**Calculated mean nearest-neighbour distance and surface energy for films with (11-20) faces that contain selenium**

Here we look at 11 films with (11-20) faces that contain selenium. The table shows their mean nearest-neighbour distance and surface energy. We calculated these values with PET-OMAD-S, using UPET.

```
crystal            crystal structure    film  mean nearest-neighbour distance (Å)  surface energy (J/m²)
Mg3HgSeS3(11-20)                P3m1  10.3 Å                                 2.43                   0.45
Sc2SeC(11-20)                    R3m  11.4 Å                                 2.25                  −0.03
Mg2Hg2SeS3(11-20)                R3m   4.2 Å                                 2.39                   0.26
ZnCuSe2(11-20)                   R3m   7.8 Å                                 2.33                   0.44
Hg2SeS(11-20)                   P3m1   4.2 Å                                 2.48                   0.14
Ge2SnTe2Se(11-20)               P3m1   4.1 Å                                 2.69                   0.26
Cd2SeS(11-20)                   R-3m   5.9 Å                                 2.68                   0.73
CdPbTeSe(11-20)                  R3m   4.3 Å                                 2.71                   0.19
Zn4SeS3(11-20)                  P3m1   3.8 Å                                 2.26                   0.36
Hg2TeSe(11-20)                  P3m1   8.8 Å                                 2.65                   0.11
Pb4TeSeS2(11-20)                 R3m   8.8 Å                                 2.81                   0.32
```

The surface energy does not rise or fall in any clear way with the mean nearest-neighbour distance. For these crystals, the two seem unrelated. Compare Sc2SeC(11-20) and Zn4SeS3(11-20). Their mean nearest-neighbour distance is almost the same, 2.25 Å and 2.26 Å. Their surface energy is clearly different, −0.03 J/m² and 0.36 J/m². Let us start with the mean nearest-neighbour distance. Pb4TeSeS2(11-20) has the largest mean nearest-neighbour distance in the table, at 2.81 Å. Sc2SeC(11-20) has the smallest, at 2.25 Å.